# Table of estimated Vickers hardness and volume per atom for crystals that contain carbon

We look at 13 crystals that contain carbon. The table gives their estimated Vickers hardness and volume per atom. The values were calculated in UPET with PET-OMat-S.

```json
[
  {"crystal": "Ge7C", "structure": "P3m1", "estimated Vickers hardness (GPa)": 6.59, "volume per atom (Å³)": 20.9},
  {"crystal": "Si3Ge8C", "structure": "Pm", "estimated Vickers hardness (GPa)": 7.30, "volume per atom (Å³)": 20.5},
  {"crystal": "SiGe2Sn3C2", "structure": "Cmm2", "estimated Vickers hardness (GPa)": 2.51, "volume per atom (Å³)": 20.5},
  {"crystal": "GeSn3C2", "structure": "P3m1", "estimated Vickers hardness (GPa)": 5.16, "volume per atom (Å³)": 20.3},
  {"crystal": "GeSn3C2", "structure": "Cm", "estimated Vickers hardness (GPa)": 7.11, "volume per atom (Å³)": 20.2},
  {"crystal": "Si3Ge3SnC", "structure": "R3m", "estimated Vickers hardness (GPa)": 6.92, "volume per atom (Å³)": 20.1},
  {"crystal": "Si3GeSnC", "structure": "Cm", "estimated Vickers hardness (GPa)": 5.76, "volume per atom (Å³)": 19.2},
  {"crystal": "Si5Ge3Sn3C5", "structure": "R3m", "estimated Vickers hardness (GPa)": 9.47, "volume per atom (Å³)": 16.6},
  {"crystal": "Si4GeSn2C5", "structure": "Pm", "estimated Vickers hardness (GPa)": 15.20, "volume per atom (Å³)": 13.8},
  {"crystal": "Si2Ge5C5", "structure": "Pm", "estimated Vickers hardness (GPa)": 15.03, "volume per atom (Å³)": 13.4},
  {"crystal": "InSiCN", "structure": "P3m1", "estimated Vickers hardness (GPa)": 16.06, "volume per atom (Å³)": 12.9},
  {"crystal": "Si2SnC3", "structure": "P3m1", "estimated Vickers hardness (GPa)": 19.65, "volume per atom (Å³)": 12.4},
  {"crystal": "Si3Ge4SnC8", "structure": "Fmm2", "estimated Vickers hardness (GPa)": 21.77, "volume per atom (Å³)": 12.0}
]
```

The estimated Vickers hardness and the volume per atom mostly move in opposite ways. A crystal with a higher estimated Vickers hardness usually has a smaller volume per atom. Si3Ge8C has a higher estimated Vickers hardness than Si3GeSnC (7.30 GPa against 5.76 GPa). Yet its volume per atom is larger: 20.5 Å³ against 19.2 Å³.

Si3Ge4SnC8 has the highest estimated Vickers hardness in the table, 21.77 GPa. The lowest estimated Vickers hardness belongs to SiGe2Sn3C2, with 2.51 GPa. The mean estimated Vickers hardness is 11.97 GPa for the 10 crystals that contain silicon. For the others it is 6.29 GPa.